**Films that contain cadmium: electron affinity, surface energy, ionisation energy and mean nearest-neighbour distance**

The table below lists the electron affinity, surface energy, ionisation energy and mean nearest-neighbour distance of 15 films that contain cadmium, and every value in it was calculated with PBEsol in Quantum ESPRESSO 7.5.

```
crystal          crystal structure    film  electron affinity (eV)  surface energy (J/m²)  ionisation energy (eV)  mean nearest-neighbour distance (Å)
CdTiO3(10-11)                  R-3  13.0 Å                     3.5                  1.081                    6.26                                1.920
InCd2CuS4(100)               I-42m   8.5 Å                     4.0                  0.936                    4.94                                2.369
ZnCdO2(100)                 Pmn2_1   5.1 Å                     4.8                  0.899                    5.81                                1.962
CdSnO3(0001)                   R-3  20.0 Å                     5.1                  0.580                    6.41                                2.088
Zn2Cd3S5(010)                   Cm   5.9 Å                     4.0                  0.478                    5.89                                2.358
CaCdF4(100)                   C2/m  18.7 Å                     3.8                  0.402                    8.06                                2.328
Zn3CdHgSe5(100)               Imm2   6.2 Å                     4.1                  0.375                    5.33                                2.458
CaCdS2O8(010)                 Amm2   3.5 Å                     4.1                  0.342                    7.31                                1.629
Zn2CdSe3(11-20)               P3m1   8.2 Å                     4.1                  0.338                    5.71                                2.432
BeCdSeS(11-20)                 R3m   3.9 Å                     3.5                  0.321                    6.29                                2.156
Cd5Te4Se(100)                I-4m2   6.8 Å                     4.0                  0.301                    5.25                                2.726
Cd2PCl(11-20)                 P3m1   6.5 Å                     4.3                  0.267                    5.43                                2.481
Cd3TeSe2(11-20)               P3m1   4.4 Å                     3.7                  0.249                    5.59                                2.600
CdHgSeS(11-20)                 R3m   4.2 Å                     4.1                  0.230                    5.60                                2.487
CdHgTeSe(11-20)               P3m1   6.7 Å                     4.2                  0.197                    5.49                                2.645
```

In most cases, the crystal with the larger mean nearest-neighbour distance of a pair is also the one whose ionisation energy is lower, so one property tends to fall as the other rises. We should not expect the rule to hold for every pair. For Cd3TeSe2(11-20) and InCd2CuS4(100), the mean nearest-neighbour distance values are 2.600 Å and 2.369 Å, so Cd3TeSe2(11-20) has the larger one, but the ionisation energy values are 5.59 eV and 4.94 eV, and the ionisation energy of Cd3TeSe2(11-20) is higher.

Looking only at the mean nearest-neighbour distance, we could hardly tell Zn2Cd3S5(010) (2.358 Å) from CaCdF4(100) (2.328 Å). Their ionisation energy, on the other hand, is clearly different, with 5.89 eV and 8.06 eV. Reading down the column, we find that the mean nearest-neighbour distance is largest for Cd5Te4Se(100), at 2.726 Å, and smallest for CaCdS2O8(010), at 1.629 Å.